### Crystals that contain lithium: elastic constant C44 and bulk modulus

For 11 crystals that contain lithium, we calculated the elastic constant C44 and bulk modulus. The calculations used PET-OMat-S and were carried out in UPET. The mean atomic mass comes from the formula alone, not from the calculations.

| crystal | structure | C44 (GPa) | mean atomic mass (u) | bulk modulus (GPa) |
|---|---|---|---|---|
| Li2FeCuO4 | I-4m2 | 82.10 | 25 | 130.90 |
| LiTaO3 | R3c | 89.01 | 47 | 124.24 |
| Li5MoP2N | P4/mmm | 57.57 | 23 | 81.69 |
| LiTi2 | P6_3/mmc | 35.23 | 34 | 73.50 |
| Li2MnCoP2 | P-4m2 | 35.69 | 32 | 71.99 |
| LiTiS2 | R-3m | 33.43 | 30 | 62.87 |
| LiBeP | P4/nmm | 42.62 | 16 | 58.95 |
| LiCu4S4 | P-3m1 | 6.64 | 43 | 52.10 |
| Li2CrF6 | P4_2/mnm | 18.73 | 20 | 50.06 |
| LiHg | CsCl type | 25.44 | 104 | 29.51 |
| Li2CrTe2 | P-4m2 | 4.30 | 64 | 22.11 |

Look down the table, and a pattern appears. A higher bulk modulus generally goes with a higher elastic constant C44. Compare LiTi2 with LiBeP. The bulk modulus is 73.50 GPa for LiTi2 and 58.95 GPa for LiBeP. The elastic constant C44 is 35.23 GPa for LiTi2 and 42.62 GPa for LiBeP. So LiTi2 has the higher bulk modulus but the lower elastic constant C44. Of all the crystals here, LiTaO3 has the highest elastic constant C44, at 89.01 GPa. Li2CrTe2 has the lowest, at 4.30 GPa.